# Crystals of space group Imm2 and their minimum direct gap, density, mean nearest-neighbour distance and effective hole mass

The minimum direct gap, density, mean nearest-neighbour distance and effective hole mass shown here for 6 crystals of space group Imm2 were not measured but calculated, with PBE as implemented in GPAW 26.7.0.

| crystal | minimum direct gap (eV) | density (g/cm³) | mean nearest-neighbour distance (Å) | hole mass (mₑ) |
|---|---|---|---|---|
| Pb3TeSeS | 0.36 | 7.7 | 3.044 | 0.13 |
| Al4GaAs5 | 1.38 | 3.9 | 2.484 | 0.19 |
| MgZn2Te3 | 1.45 | 4.8 | 2.692 | 0.25 |
| HfGeSn2O8 | 1.48 | 7.2 | 1.991 | 1.62 |
| Al3AsP2 | 1.61 | 2.8 | 2.400 | 0.31 |
| HfTiPb2O6 | 2.78 | 8.9 | 2.050 | 0.55 |

A tendency was apparent for the mean nearest-neighbour distance to be smaller in crystals whose effective hole mass was larger. This did not hold for MgZn2Te3 and Al4GaAs5. The effective hole mass of MgZn2Te3, 0.25 mₑ, exceeded that of Al4GaAs5, 0.19 mₑ, but the mean nearest-neighbour distance of MgZn2Te3 was larger, at 2.692 Å against 2.484 Å. Among these crystals, HfGeSn2O8 had the smallest mean nearest-neighbour distance (1.991 Å) and Pb3TeSeS the largest (3.044 Å).